Formation energy and refractive index across a set of crystals that contain silicon

The table lists 16 crystals that contain silicon together with their formation energy and refractive index, as calculated with PBEsol in the unnamed code. The mean atomic mass in the table follows from the formula alone, so no calculation was needed for it.

```
crystal	mean atomic mass (u)	formation energy (eV/atom)	long-wavelength refractive index
ZrSi3Ge2O12 (P1)	28.5	-2.4998	1.693
Cu2SiS3 (Cmc2_1)	41.9	-0.4993	3.023
Sr2SiO4 (I4/mmm)	38.2	-2.9429	1.961
Y2CdSiO6 (R-3)	41.4	-2.8226	2.112
HfSi3Ge2N8 (Pm)	37.1	-0.8065	2.278
SiC (zinc blende)	20.0	-0.2730	2.656
AlAgSiTe4 (I-4)	96.2	-0.1890	3.276
SiGeO4 (P1)	27.5	-2.2093	1.499
Sr2HfSiO6 (Fm-3m)	47.8	-3.2121	2.070
Zn2SiSnO6 (R3)	37.4	-1.8637	2.124
Sr2SiGeO6 (Fm-3m)	37.2	-2.6071	2.077
Lu2CdSiO6 (R-3)	58.6	-2.7718	2.099
SiC (P3m1)	20.0	-0.2740	2.683
Mg3ZnSiSnO8 (R3m)	29.5	-2.3344	1.936
Si7SnC8 (Pm)	25.7	-0.0830	2.751
Ge2SiN4 (P2_1/m)	32.8	-0.5031	2.204
```

As a rough rule here, the higher the refractive index, the higher the formation energy. The trend does not hold for Y2CdSiO6 compared with SiGeO4. With 2.112 against 1.499, Y2CdSiO6 has the higher refractive index, but its formation energy of -2.8226 eV/atom is lower than that of SiGeO4, which is -2.2093 eV/atom. For the 9 crystals that contain oxygen, the refractive index comes to 1.952 on average, against 2.696 for the remaining ones. The refractive index ranges from 1.499 for SiGeO4 up to 3.276 for AlAgSiTe4.